**Gap between filled and empty levels, distance to the site's neighbours and change in volume per atom of germanium-doped crystals that contain carbon**

Listed below are 10 germanium-doped crystals that contain carbon with their gap between filled and empty levels, distance to the site's neighbours and change in volume per atom, as obtained from PBEsol calculations in the unnamed code.

```
crystal  crystal structure                      defect  gap between filled and empty levels (eV)  mean distance to neighbours (Å)  change in volume (%)
Sc4C3                I-43d  Ge-doped, cell of 28 atoms                                      0.03                             2.49                  5.08
Si3C5                P-43m  Ge-doped, cell of 64 atoms                                      0.63                             1.92                  2.52
SrB2C2              I4/mcm  Ge-doped, cell of 40 atoms                                      0.00                             1.82                  3.14
MnCN2                 R-3m  Ge-doped, cell of 32 atoms                                      0.00                             1.78                  3.51
CaC2                  C2/m  Ge-doped, cell of 72 atoms                                      0.85                             1.76                  0.99
MgCN2                 R-3m  Ge-doped, cell of 64 atoms                                      0.00                             1.75                  3.46
CdCN2                 R-3m  Ge-doped, cell of 64 atoms                                      1.58                             1.68                  1.53
CuCSN                  R3m  Ge-doped, cell of 52 atoms                                      0.39                             1.68                  1.08
Si2CN4                Aea2  Ge-doped, cell of 28 atoms                                      2.61                             1.66                 −2.53
SiC2N4               Pn-3m  Ge-doped, cell of 56 atoms                                      2.64                             1.63                  2.24
```

For most crystals in the table, a larger change in volume per atom is accompanied by a smaller gap between filled and empty levels. Against this tendency, the gap between filled and empty levels of Ge-doped SiC2N4 (2.64 eV) is larger than that of Ge-doped CaC2 (0.85 eV), even though the change in volume per atom of Ge-doped SiC2N4 (2.24 %) is larger than that of Ge-doped CaC2 (0.99 %).